The table holds calculated minimum direct gap and ionisation energy for 9 films that contain silicon. The method was PBE, and the program was GPAW. Structure relaxation was done earlier, with LDA.

```
crystal           crystal structure                    film  minimum direct gap (eV)  ionisation energy (eV)
SiSn(100)                      Pmma        16.6 Å, H-capped                    0.841                     4.4
Si3GeSnC3(11-20)               P3m1                   6.7 Å                    0.587                     4.4
Si15Sb2N18(0001)                  –  7 Å, Sb at the surface                    1.593                     5.2
Si15As2N18(0001)                  –  7 Å, As at the surface                    1.313                     5.3
Si3N4(0001)                       –   7 Å, N at the surface                    1.926                     5.7
Si15P2N18(0001)                   –   7 Å, P at the surface                    1.725                     5.8
Si2N2O(010)                  Cmc2_1                  11.0 Å                    3.342                     6.3
HfSiO4(010)                    Cmmm                  12.9 Å                    1.686                     7.2
SiO2(110)                    rutile                  11.8 Å                    4.050                     7.9
```

Take the 3 crystals that contain oxygen. Their ionisation energy is 7.1 eV on average. The remaining crystals average 5.1 eV. As a rule, the ionisation energy is higher in the crystals whose minimum direct gap is larger. The rule is not strict. The trend fails for Si3N4(0001) and HfSiO4(010). Their minimum direct gap values are 1.926 eV and 1.686 eV. Their ionisation energy values are 5.7 eV and 7.2 eV. The ionisation energy of Si3N4(0001) is lower, although its minimum direct gap is larger.